Calculated shear modulus, elastic constant C13, mean nearest-neighbour distance and elastic constant C33 for crystals that contain zinc

We calculated the shear modulus, elastic constant C13, mean nearest-neighbour distance and elastic constant C33 of 14 crystals that contain zinc with PET-OMat-S, using UPET. The table collects the results. A calculation of this kind does not settle whether each crystal can be made. Several may exist only on paper.

| crystal | structure | shear modulus (GPa) | C13 (GPa) | mean nearest-neighbour distance (Å) | C33 (GPa) |
|---|---|---|---|---|---|
| BaZn2Ni | R3m | 15.92 | 16 | 2.6766 | 63.8 |
| Mg4Zn3CdTe8 | R3m | 14.48 | 22 | 2.7339 | 64.1 |
| ZnCd4Te4Se | R3m | 14.42 | 24 | 2.7562 | 65.4 |
| Mn3ZnTe4 | P-3m1 | 12.10 | 29 | 2.8547 | 48.6 |
| Zn2SeS | P3m1 | 29.42 | 35 | 2.3929 | 120.4 |
| TbYZn4 | P6/mmm | 33.25 | 35 | 2.7581 | 87.6 |
| Sr2Zn5Cd5 | P-6m2 | 15.36 | 35 | 2.8687 | 73.5 |
| Zn2BeSeS2 | P3m1 | 34.75 | 38 | 2.2886 | 147.7 |
| ScZnAsSe | R3m | 12.26 | 40 | 2.5189 | 95.4 |
| HfZn2Ge | P4/mmm | 44.23 | 61 | 2.7983 | 121.6 |
| ZnAl3C3 | R3m | 72.87 | 76 | 2.0004 | 244.4 |
| Zn5CuO6 | P3m1 | 38.62 | 91 | 1.9918 | 194.8 |
| YZnFeO4 | R3m | 56.69 | 109 | 2.0257 | 200.5 |
| ZnAl3Ni4 | P4/mmm | 58.57 | 141 | 2.4856 | 184.9 |

Crystals with a larger mean nearest-neighbour distance mostly have a lower elastic constant C33. BaZn2Ni and HfZn2Ge are one counterexample. The mean nearest-neighbour distance of HfZn2Ge (2.7983 Å) is larger than that of BaZn2Ni (2.6766 Å), but the elastic constant C33 of HfZn2Ge (121.6 GPa) is higher than that of BaZn2Ni (63.8 GPa). The mean nearest-neighbour distance of ScZnAsSe is 2.5189 Å, that of ZnAl3Ni4 2.4856 Å, close to each other. Yet the elastic constant C33 is 95.4 GPa for ScZnAsSe and 184.9 GPa for ZnAl3Ni4. The mean nearest-neighbour distance ranges from 1.9918 Å for Zn5CuO6 up to 2.8687 Å for Sr2Zn5Cd5.